### Results for crystals of space group C2/m that contain oxygen (density, band gap and effective electron mass)

Here are 8 crystals of space group C2/m that contain oxygen. For each I give the density, band gap and effective electron mass as I calculated them at the PBE level with VASP.

```
crystal,density (g/cm³),band gap (eV),electron mass (mₑ)
Li7InO4,2.391,0.8,0.7
Sc2Si2O7,3.295,4.3,2.1
V2Cu2O7,3.295,0.6,1.5
AlInSi2O7,4.226,2.7,0.5
Y4PClO4,4.454,0.8,0.5
Al2Ga2SnO8,4.950,2.5,0.3
Ag2CO3,5.443,0.4,0.5
Lu4PClO4,8.181,0.6,0.3
```

I see a general trend: a larger effective electron mass usually comes with a lower density. Sc2Si2O7 and Li7InO4 don't fit the trend. Although Sc2Si2O7 has the larger effective electron mass (2.1 mₑ versus 0.7 mₑ), its density is higher: 3.295 g/cm³ against 2.391 g/cm³.